Here we give calculated maximum zone-centre phonon frequency without LO shift and refractive index for 11 crystals that contain aluminium. All values come from PBE runs in VASP. Not all of these crystals are necessarily possible to make, since some exist only on paper, and calculations of this kind cannot decide this.

| crystal | structure | max. phonon at Γ, no LO shift (cm⁻¹) | long-wavelength refractive index |
|---|---|---|---|
| AlBPN | P3m1 | 826.9 | 2.713 |
| NbAlO4 | P-4m2 | 708.9 | 2.473 |
| Al2AsP | Cm | 415.2 | 2.969 |
| ScAl2InN4 | I-4 | 659.0 | 2.452 |
| Al3Ga3AsP5 | Pmm2 | 440.4 | 3.117 |
| Al2B3As5 | C2 | 604.7 | 3.332 |
| YAl5N6 | R32 | 777.0 | 2.323 |
| AlB2N3 | Imm2 | 927.6 | 2.186 |
| TiTaAlO6 | P4_2nm | 824.2 | 2.404 |
| YAlGaN3 | Imm2 | 603.5 | 2.900 |
| LuAl2GaO6 | R3 | 673.8 | 1.964 |

Of all entries, AlB2N3 has the highest maximum zone-centre phonon frequency without LO shift, at 927.6 cm⁻¹, and Al2AsP the lowest, at 415.2 cm⁻¹. Broadly, a higher maximum zone-centre phonon frequency without LO shift goes with a lower refractive index in this set.

AlBPN runs against this trend: its maximum zone-centre phonon frequency without LO shift is higher than that of LuAl2GaO6 (826.9 cm⁻¹ against 673.8 cm⁻¹), yet its refractive index, at 2.713, is higher than the 1.964 of LuAl2GaO6. Averaged over the 3 entries that contain arsenic, the maximum zone-centre phonon frequency without LO shift is 486.8 cm⁻¹. For the rest it is 750.1 cm⁻¹.